### Films that contain iron: mean nearest-neighbour distance and surface energy

The 13 films that contain iron in the table come with their mean nearest-neighbour distance and surface energy. These are EAM results from LAMMPS 22 Jul 2025.

\begin{tabular}{lrrrr}
\hline
crystal & crystal structure & film & mean nearest-neighbour distance (Å) & surface energy (J/m²) \\
\hline
Fe2Ni3(100) & C2/m & 3.5 Å & 2.41 & 1.756 \\
Fe3Ni4(001) & C2/m & 11.6 Å & 2.42 & 1.925 \\
FeCo4(100) & C2/m & 3.6 Å & 2.43 & 2.205 \\
FeNi3(100) & I4/mmm & 5.2 Å & 2.44 & 1.820 \\
FeNi5(110) & Pmmm & 8.0 Å & 2.45 & 1.626 \\
TiFe3Co2(100) & Cmmm & 6.0 Å & 2.47 & 1.760 \\
FeCo2Ni(100) & I-4m2 & 5.2 Å & 2.48 & 1.909 \\
FeCo4Ni4(001) & I4/mmm & 3.5 Å & 2.49 & 1.985 \\
FeCoNiPt(110) & Pmm2 & 4.2 Å & 2.49 & 2.247 \\
Fe3CoNiPd(010) & Amm2 & 7.4 Å & 2.50 & 1.724 \\
FeCu(11-20) & R-3m & 8.7 Å & 2.50 & 1.704 \\
FeCoPt2(110) & Pmmm & 8.8 Å & 2.56 & 2.459 \\
TiFe2Mo(110) & P4/mmm & 6.3 Å & 2.58 & 1.978 \\
\hline
\end{tabular}

Knowing the surface energy tells little about the mean nearest-neighbour distance here. The 7 crystals that contain cobalt have a mean surface energy of 2.041 J/m². The others average 1.801 J/m².